## Sheets that contain antimony: electron affinity, minimum direct gap and ionisation energy

This page collects calculated values of electron affinity, minimum direct gap and ionisation energy for 10 sheets that contain antimony. All calculations were carried out in GPAW 26.7.0 with HSE06@PBE. All calculations start from structures relaxed with r2SCAN.

| crystal | electron affinity (eV) | minimum direct gap (eV) | ionisation energy (eV) |
|---|---|---|---|
| Sb2Te3 | 3.97 | 1.139 | 5.1 |
| Sb2AsPSe8 | 4.51 | 1.145 | 5.6 |
| GeBiSbSe4 | 4.62 | 1.164 | 5.7 |
| GeBiSbS4 | 4.85 | 1.181 | 5.9 |
| BiSb3Te3Se3 | 4.47 | 1.308 | 5.4 |
| BiSbTe3 | 4.21 | 1.383 | 5.4 |
| Sb2Se3 | 4.13 | 1.452 | 5.4 |
| BiSbSe3 | 4.78 | 1.532 | 5.9 |
| BiSbS3 | 4.87 | 1.957 | 6.3 |
| Sb2AsPS8 | 4.37 | 1.974 | 6.1 |

Crystals with a larger electron affinity tend to have a higher ionisation energy as well, although the trend is not without exceptions. GeBiSbSe4 and Sb2AsPS8 run counter to this tendency. GeBiSbSe4 has the larger electron affinity of the two, 4.62 eV against 4.37 eV, but a lower ionisation energy, 5.7 eV against 6.1 eV. The highest ionisation energy in the table belongs to BiSbS3 (6.3 eV), and the lowest to Sb2Te3 (5.1 eV). For the 3 entries that contain sulfur, the ionisation energy averages 6.1 eV. The corresponding mean for the other entries is 5.5 eV.